Below are 10 crystals of three elements. For each, formation energy and density of states near the Fermi level were computed with PBEsol in VASP 6.6.1.

| crystal | formation energy (eV/atom) | DOS within 0.2 eV of the Fermi level (states/eV per atom) |
|---|---|---|
| AlBiH6 (Fm-3m) | 0.286 | 0.1 |
| CuAgSn8 (C222) | -0.022 | 0.5 |
| Nb2Cr2C3 (I4/mmm) | -0.114 | 0.9 |
| NiPdB2 (Pmn2_1) | -0.158 | 0.4 |
| Al5CuAu4 (P-6m2) | -0.213 | 0.4 |
| HfCoAs (half-Heusler) | -0.249 | 1.1 |
| Sc2SiGe (Amm2) | -0.897 | 0.5 |
| Hf3Pt4Si (Pm) | -0.974 | 0.5 |
| HfRhSi (P-62m) | -1.098 | 0.6 |
| Zr3HfN4 (Cmmm) | -1.977 | 0.3 |

Here the density of states near the Fermi level of a crystal does not help to predict its formation energy. The highest formation energy belongs to AlBiH6 (0.286 eV/atom), and the lowest formation energy to Zr3HfN4 (-1.977 eV/atom). Of the crystals, 4 contain hafnium. Their mean formation energy is -1.075 eV/atom, against -0.186 eV/atom for the others.